The table lists the formation energy and band gap of 7 crystals of four elements. All values were calculated with PBEsol in GPAW.

```
crystal,structure,formation energy (eV/atom),band gap (eV)
ZnGeAsP,I2_12_12_1,-0.164,0.765
Y3TiCd5Si6,P31m,-0.284,0.000
BaCaGa2Bi2,P2/m,-0.549,0.000
Cs2NbCuSe4,Fddd,-0.972,1.645
BaZrSeO2,P4/mmm,-2.551,1.605
CaZr2PbO6,R3m,-2.902,3.586
LaScAl2O6,P-3m1,-3.137,3.560
```

The 3 crystals that contain oxygen have a mean band gap of 2.917 eV. The rest average 0.603 eV. In most cases, where the band gap is larger, the formation energy is lower. Compare ZnGeAsP and BaCaGa2Bi2. ZnGeAsP has the larger band gap, 0.765 eV against 0.000 eV. Its formation energy, -0.164 eV/atom, is still higher than the -0.549 eV/atom of BaCaGa2Bi2.